The table lists the electron affinity and in-plane Young's modulus of 6 single layers that contain sulfur, calculated with PBEsol in CP2K 2026.2.

| crystal | electron affinity (eV) | in-plane Young's modulus (N/m) |
|---|---|---|
| TiSeS | 5.837 | 65.95 |
| ZrHf2S6 | 5.406 | 84.40 |
| Sb2S3 | 5.427 | 75.95 |
| ZrSn2S6 | 6.169 | 56.10 |
| HfSeS | 5.175 | 80.14 |
| ZrHfSnS6 | 6.040 | 66.76 |

The highest in-plane Young's modulus in the table belongs to ZrHf2S6 (84.40 N/m), the lowest to ZrSn2S6 (56.10 N/m). The electron affinity generally runs against the in-plane Young's modulus: a higher in-plane Young's modulus mostly comes with a smaller electron affinity. Compare ZrHf2S6 and HfSeS: the in-plane Young's modulus is 84.40 N/m for ZrHf2S6 and 80.14 N/m for HfSeS, yet the electron affinity of ZrHf2S6, 5.406 eV, is larger than that of HfSeS, 5.175 eV. For the 3 crystals that contain hafnium, the mean in-plane Young's modulus comes to 77.10 N/m. The remaining crystals average 66.00 N/m.